Table of mean nearest-neighbour distance, Poisson's ratio and minimum optical phonon frequency for a set of crystals that contain tantalum

For 12 crystals that contain tantalum, the mean nearest-neighbour distance, Poisson's ratio and minimum optical phonon frequency have been calculated with MACE-MPA-0, using MACE 0.3.16. The results are collected in the table below.

| crystal | structure | mean nearest-neighbour distance (Å) | Poisson's ratio | min. optical phonon at Γ (cm⁻¹) |
|---|---|---|---|---|
| TaAlPb2O6 | Fm-3m | 2.135 | 0.29 | 20 |
| TaCo2Mo | Cmmm | 2.660 | 0.35 | 47 |
| Zr2HfTa5Si4 | Cmm2 | 2.665 | 0.28 | 62 |
| Ta2WN3 | P3 | 2.050 | 0.38 | 63 |
| Hf2TaIrO8 | Cmm2 | 2.030 | 0.34 | 65 |
| Ta5SiC6 | P31m | 2.033 | 0.37 | 74 |
| HfTaNb2Si8 | Imm2 | 2.528 | 0.28 | 83 |
| TaSiP | P4/nmm | 2.550 | 0.25 | 88 |
| Ta3Nb4C7 | C2/m | 2.234 | 0.27 | 90 |
| Ta3Nb3Si4 | Amm2 | 2.521 | 0.27 | 91 |
| HfTiTaSi6 | P2 | 2.570 | 0.25 | 111 |
| TaNbAl2Fe4 | R-3m | 2.563 | 0.28 | 136 |

For Zr2HfTa5Si4 and Ta2WN3, the minimum optical phonon frequencies agree closely, at 62 cm⁻¹ and 63 cm⁻¹, whereas the Poisson's ratios, 0.28 and 0.38, are clearly distinct. The table shows a tendency for the Poisson's ratio to decrease as the minimum optical phonon frequency increases, though not without exceptions. TaNbAl2Fe4 and TaSiP form an exception: the higher minimum optical phonon frequency belongs to TaNbAl2Fe4 (136 cm⁻¹, compared with 88 cm⁻¹), whereas its Poisson's ratio (0.28) is higher than that of TaSiP (0.25). Likewise, Ta2WN3 has a higher minimum optical phonon frequency than TaAlPb2O6 (63 cm⁻¹ and 20 cm⁻¹, respectively), while the Poisson's ratio of Ta2WN3, 0.38, is higher than the value of 0.29 found for TaAlPb2O6. It remains outside the scope of such calculations to show whether all these crystals can be made, and some are known only on paper.